Data for crystals of three elements: calculated mean nearest-neighbour distance, density and density of states near the Fermi level

Listed here are 7 crystals of three elements with their mean nearest-neighbour distance, density and density of states near the Fermi level. These are calculated values, obtained with AM05+U in VASP 6.6.1, not measurements.

| crystal | structure | mean nearest-neighbour distance (Å) | density (g/cm³) | DOS within 0.2 eV of the Fermi level (states/eV per atom) |
|---|---|---|---|---|
| Y3InN | Pm-3m | 2.58 | 6.1 | 0.4 |
| Sc3InN | Pm-3m | 2.39 | 5.1 | 0.5 |
| MgHgF3 | cubic perovskite | 2.17 | 7.2 | 0.4 |
| NiHgF3 | cubic perovskite | 2.17 | 8.2 | 0.4 |
| InNi3N | Pm-3m | 2.07 | 9.1 | 0.4 |
| Co3InN | Pm-3m | 2.05 | 9.4 | 0.7 |
| BeHgF3 | cubic perovskite | 2.04 | 8.3 | 0.3 |

Of the crystals listed, Co3InN has the highest density, at 9.4 g/cm³, and Sc3InN has the lowest density, at 5.1 g/cm³. The mean nearest-neighbour distance and the density tend to run in opposite directions here. Where the mean nearest-neighbour distance is larger, the density is mostly lower. One exception is Y3InN. Its mean nearest-neighbour distance is larger than that of Sc3InN (2.58 Å against 2.39 Å), yet its density is higher (6.1 g/cm³ against 5.1 g/cm³).